This entry gives mean nearest-neighbour distance and degree of spin polarisation near the Fermi level for 6 crystals of two elements. The values come from PBEsol calculations in VASP.

```
crystal	mean nearest-neighbour distance (Å)	degree of spin polarisation (%)
CrGa4 (Immm)	2.449	39.61
CoCu3 (Cmme)	2.415	48.32
FeNi2 (CdI2 type)	2.464	51.32
Ti3Co5 (Im-3m)	2.486	57.67
FePd (R-3m)	2.641	67.31
Co2Pd (I4/mcm)	2.256	77.04
```

Co2Pd has the highest degree of spin polarisation near the Fermi level in the table, 77.04 %. CrGa4 has the lowest degree of spin polarisation near the Fermi level, 39.61 %. There is no clear link between mean nearest-neighbour distance and degree of spin polarisation near the Fermi level here.